### Computed density, mean nearest-neighbour distance and band gap for crystals of space group P3m1

The table lists the density, mean nearest-neighbour distance and band gap of 9 crystals of space group P3m1, calculated with AM05 in Quantum ESPRESSO. No calculation is involved in the mean atomic mass. It is fixed by the formula.

```
crystal	density (g/cm³)	mean nearest-neighbour distance (Å)	band gap (eV)	mean atomic mass (u)
LuYO3	8.15	2.2157	4.385	62
LaYO3	6.20	2.3122	4.061	55
LaScO3	5.62	2.1793	3.570	46
ZnBeTe2	5.43	2.4935	1.672	82
ZrSiC2	4.52	1.9512	0.878	36
GaInN2	6.56	1.9967	0.344	53
Cd3HgSeS3	5.67	2.5532	0.312	89
InBPN	5.19	1.8132	0.000	43
InBSbN	6.37	1.8903	0.000	65
```

Across the table, mean nearest-neighbour distance and mean atomic mass largely rise together. LaScO3 and InBSbN do not follow this: LaScO3 has the larger mean nearest-neighbour distance (2.1793 Å against 1.8903 Å), but its mean atomic mass is lower (46 u against 65 u). Cd3HgSeS3 marks the upper end of the mean nearest-neighbour distance range with 2.5532 Å, and InBPN the lower end with 1.8132 Å.